Listed are 8 crystals of space group P4mm that contain nitrogen. For each, lattice parameter a, density of states near the Fermi level and minimum optical phonon frequency were calculated with PBEsol, using the unnamed plane-wave code.

| crystal | a (Å) | DOS within 0.2 eV of the Fermi level (states/eV per atom) | min. optical phonon at Γ (cm⁻¹) |
|---|---|---|---|
| Zr2Nb2CN3 | 3.17 | 0.3 | 134 |
| ZrHf2TiN4 | 3.16 | 0.4 | 115 |
| ZrTiNb2N4 | 3.11 | 0.4 | 99 |
| HfV3CN3 | 2.98 | 0.8 | 96 |
| TaWMo2N2 | 3.04 | 0.3 | 96 |
| HfTi2MoN4 | 3.05 | 0.5 | 88 |
| HfSi3CN3 | 2.83 | 0.2 | −124 |
| ZrTiMo2N4 | 3.04 | 0.6 | −133 |

Lattice parameter a: maximum 3.17 Å for Zr2Nb2CN3, minimum 2.83 Å for HfSi3CN3. Lattice parameter a and minimum optical phonon frequency tend to rise together across the table.

HfTi2MoN4 departs from the tendency relative to HfV3CN3: lattice parameter a 3.05 Å against 2.98 Å, minimum optical phonon frequency 88 cm⁻¹ against 96 cm⁻¹. Its minimum optical phonon frequency is thus lower although its lattice parameter a is larger. For the 4 entries that contain zirconium, the mean lattice parameter a is 3.12 Å. It is 2.98 Å for all other entries. HfTi2MoN4 and ZrTiMo2N4 have nearly the same lattice parameter a (3.05 Å and 3.04 Å) but clearly different minimum optical phonon frequency (88 cm⁻¹ and −133 cm⁻¹). In the phonon tables, imaginary frequencies are listed as negative numbers. Any such entry indicates that the structure is not stable in this form.